# Computed density, formation energy and volume per atom for crystals of three elements

The following table holds density, formation energy and volume per atom of 19 crystals of three elements, as computed with RPBE in SIESTA. Mean atomic mass needs no calculation. The formula fixes it.

```json
[
  {"crystal": "GeSn6C9 (R3m)", "density (g/cm³)": 5.83, "formation energy (eV/atom)": 1.064, "volume per atom (Å³)": 15.886, "mean atomic mass (u)": 56},
  {"crystal": "Ru2BSb (P2_1)", "density (g/cm³)": 8.60, "formation energy (eV/atom)": 0.223, "volume per atom (Å³)": 16.162, "mean atomic mass (u)": 84},
  {"crystal": "RbKBa6 (P-6m2)", "density (g/cm³)": 3.17, "formation energy (eV/atom)": 0.222, "volume per atom (Å³)": 62.044, "mean atomic mass (u)": 119},
  {"crystal": "InCuAg2 (P3m1)", "density (g/cm³)": 8.66, "formation energy (eV/atom)": 0.113, "volume per atom (Å³)": 18.899, "mean atomic mass (u)": 99},
  {"crystal": "Ta3Si3C5 (Cm)", "density (g/cm³)": 9.54, "formation energy (eV/atom)": 0.110, "volume per atom (Å³)": 10.874, "mean atomic mass (u)": 62},
  {"crystal": "Sc6BiSb (P-6m2)", "density (g/cm³)": 5.18, "formation energy (eV/atom)": -0.389, "volume per atom (Å³)": 24.041, "mean atomic mass (u)": 75},
  {"crystal": "ZrTi3Si8 (Pmm2)", "density (g/cm³)": 4.16, "formation energy (eV/atom)": -0.546, "volume per atom (Å³)": 15.273, "mean atomic mass (u)": 38},
  {"crystal": "Al4NiPt (I422)", "density (g/cm³)": 6.46, "formation energy (eV/atom)": -0.569, "volume per atom (Å³)": 15.494, "mean atomic mass (u)": 60},
  {"crystal": "Ba4AlSn3 (Pmm2)", "density (g/cm³)": 4.69, "formation energy (eV/atom)": -0.652, "volume per atom (Å³)": 41.226, "mean atomic mass (u)": 117},
  {"crystal": "NbAlRu2 (Heusler)", "density (g/cm³)": 8.88, "formation energy (eV/atom)": -0.677, "volume per atom (Å³)": 15.060, "mean atomic mass (u)": 81},
  {"crystal": "LaRhSi3 (I4mm)", "density (g/cm³)": 5.85, "formation energy (eV/atom)": -0.788, "volume per atom (Å³)": 18.508, "mean atomic mass (u)": 65},
  {"crystal": "Mg2CdSe3 (P-3m1)", "density (g/cm³)": 4.82, "formation energy (eV/atom)": -1.010, "volume per atom (Å³)": 22.847, "mean atomic mass (u)": 66},
  {"crystal": "Zn2CdO3 (Cm)", "density (g/cm³)": 5.66, "formation energy (eV/atom)": -1.260, "volume per atom (Å³)": 14.246, "mean atomic mass (u)": 49},
  {"crystal": "Rb2PtCl6 (Fm-3m)", "density (g/cm³)": 3.47, "formation energy (eV/atom)": -1.459, "volume per atom (Å³)": 30.727, "mean atomic mass (u)": 64},
  {"crystal": "Zr5CN4 (R-3m)", "density (g/cm³)": 6.94, "formation energy (eV/atom)": -1.634, "volume per atom (Å³)": 12.546, "mean atomic mass (u)": 52},
  {"crystal": "W2MoO9 (P4/mmm)", "density (g/cm³)": 5.94, "formation energy (eV/atom)": -2.040, "volume per atom (Å³)": 14.166, "mean atomic mass (u)": 51},
  {"crystal": "TaNbO5 (Pmn2_1)", "density (g/cm³)": 5.80, "formation energy (eV/atom)": -2.733, "volume per atom (Å³)": 14.478, "mean atomic mass (u)": 51},
  {"crystal": "ScNbO4 (P2/c)", "density (g/cm³)": 4.59, "formation energy (eV/atom)": -2.992, "volume per atom (Å³)": 12.160, "mean atomic mass (u)": 34},
  {"crystal": "Zr3Hf2O10 (R-3m)", "density (g/cm³)": 7.72, "formation energy (eV/atom)": -3.244, "volume per atom (Å³)": 11.341, "mean atomic mass (u)": 53}
]
```

We see a general tendency for a higher mean atomic mass to go with a larger volume per atom. Compare Ta3Si3C5 with ZrTi3Si8: the mean atomic mass of Ta3Si3C5 is higher (62 u against 38 u), and still its volume per atom is smaller, at 10.874 Å³ against 15.273 Å³. The comparison of Ru2BSb with Rb2PtCl6 yields a further exception. Here Ru2BSb shows the higher mean atomic mass, 84 u against 64 u for Rb2PtCl6, and still its volume per atom is smaller, namely 16.162 Å³ rather than 30.727 Å³. RbKBa6 matches Ba4AlSn3 closely in mean atomic mass (119 u against 117 u) but not in volume per atom, where it has 62.044 Å³ against 41.226 Å³.